### Effective hole mass and effective electron mass of crystals that contain indium from calculation

Calculations with rev-vdW-DF2 in VASP supplied the effective hole mass and effective electron mass shown here for 10 crystals that contain indium. Only the formula is needed for the mean atomic mass, so it is not a result of the calculations.

```
crystal      structure  hole mass (mₑ)  mean atomic mass (u)  electron mass (mₑ)
InSbSe              Pm            0.57                 105.2               0.492
In2SeS            Pnma            0.16                  85.2               0.093
Ga3In3Se4S2         Cm            0.20                  77.8               0.105
GaIn7S8             Cm            0.22                  70.6               0.126
GaIn3S4           P3m1            0.25                  67.8               0.136
GaInS2            P3m1            0.33                  62.2               0.150
GaInS3          Cmc2_1            0.77                  56.1               0.186
ScInH2F2           R3m            0.61                  33.3               0.322
InB2N3            Fmm2            1.10                  29.7               0.415
InB2N3        P6_3/mcm            1.07                  29.7               0.870
```

Effective electron mass and effective hole mass tend to rise together here: where the effective electron mass is larger, the effective hole mass is usually larger too. For InSbSe (effective electron mass 0.492 mₑ, effective hole mass 0.57 mₑ) and GaInS3 (effective electron mass 0.186 mₑ, effective hole mass 0.77 mₑ), the tendency fails: the larger effective electron mass belongs to InSbSe, yet its effective hole mass is smaller.